Values of band gap, effective electron mass and net spin moment per atom calculated for crystals that contain bismuth

The 6 crystals that contain bismuth in the table were treated with PBE+U in VASP, and their band gap, effective electron mass and net spin moment per atom are given as calculated. The calculations rest on structures relaxed earlier with PBEsol.

```
crystal    structure  band gap (eV)  electron mass (mₑ)  net moment per atom (μB)
NiSiBi2O6         R3            2.8                0.60                       0.2
HfNiBi2O6         R3            2.8                0.68                       0.2
NiSnBi2O6         R3            2.6                0.78                       0.2
NiPbBi2O6         R3            1.6                1.46                       0.2
CrBiO3           R32            1.2                1.29                       0.6
La2TiBiO6         R3            0.6                4.71                       0.1
```

The effective electron mass broadly decreases as the band gap increases across the table. The trend does not hold for NiPbBi2O6 relative to CrBiO3. The band gap is larger for NiPbBi2O6 (1.6 eV) than for CrBiO3 (1.2 eV), while the effective electron mass is larger for NiPbBi2O6 (1.46 mₑ) than for CrBiO3 (1.29 mₑ).

Some of the crystals considered exist only on paper, and calculations of this kind cannot show whether all of them can be made.